### Calculated mean nearest-neighbour distance and density of states near the Fermi level of crystals of space group I4mm

This table holds 9 crystals of space group I4mm. Each row gives the mean nearest-neighbour distance and density of states near the Fermi level, calculated with PBE in GPAW.

| crystal | mean nearest-neighbour distance (Å) | DOS within 0.2 eV of the Fermi level (states/eV per atom) |
|---|---|---|
| WMoN2 | 2.08 | 0.48 |
| TiTaNbC3 | 2.18 | 0.34 |
| TaSbS5 | 2.37 | 0.45 |
| NiPt3Si4 | 2.41 | 0.18 |
| Al2NiAgRu | 2.52 | 0.51 |
| CoNiPt | 2.53 | 1.14 |
| CoCuPt | 2.57 | 0.92 |
| SnP | 2.63 | 0.26 |
| WSiGe | 2.65 | 0.18 |

- Compare Al2NiAgRu with CoNiPt. The mean nearest-neighbour distance is almost equal (2.52 Å and 2.53 Å). The density of states near the Fermi level is not (0.51 states/eV per atom and 1.14 states/eV per atom).
- We find no clear link between the mean nearest-neighbour distance and the density of states near the Fermi level in these crystals.
- Group the crystals. Those that contain platinum (3 of them) average 0.75 states/eV per atom in density of states near the Fermi level. The remaining ones average 0.37 states/eV per atom.